### Mean nearest-neighbour distance, formation energy and density for a set of crystals of space group F-43m

The mean nearest-neighbour distance, formation energy and density given here for 15 crystals of space group F-43m were calculated, with MACE-MPA-0 as the method and MACE 0.3.16 as the code. The mean atomic mass is not a result of the calculations. It follows directly from the formula.

```
crystal     mean atomic mass (u)  mean nearest-neighbour distance (Å)  formation energy (eV/atom)  density (g/cm³)
InAu2Sn                   156.87                                 3.06                        0.02            11.82
TaNbRuW                   139.69                                 2.77                       -0.13            14.18
MnAlAgPt                   96.22                                 2.71                       -0.38            10.38
CaTaFe4                    74.07                                 2.62                        0.14             8.43
InNi2Cu                    73.94                                 2.60                        0.01             9.10
CoNi2Sn                    73.76                                 2.56                       -0.03             9.45
TiGaFeCo                   58.09                                 2.52                       -0.45             7.84
GaAlP2                     39.66                                 2.38                       -0.53             3.16
BaSrHfTaO6                 68.04                                 2.22                       -3.25             7.98
BaCaZrTiO6                 41.25                                 2.17                       -3.25             5.03
SrHfTiSnO6                 52.87                                 2.16                       -2.94             6.64
CaEuHfTiO6                 51.44                                 2.15                       -3.35             6.59
Li5PO                      11.67                                 2.10                       -0.72             1.28
SiGeO4                     27.45                                 1.64                       -2.33             2.38
KBH4                        8.99                                 1.50                       -0.47             1.18
```

The mean nearest-neighbour distance ranges from 1.50 Å for KBH4 to 3.06 Å for InAu2Sn. In most cases, the crystal with the larger mean nearest-neighbour distance also has the higher mean atomic mass. An example that does not fit is GaAlP2, whose mean nearest-neighbour distance (2.38 Å) is larger than that of SrHfTiSnO6 (2.16 Å), although its mean atomic mass (39.66 u) is lower than that of SrHfTiSnO6 (52.87 u).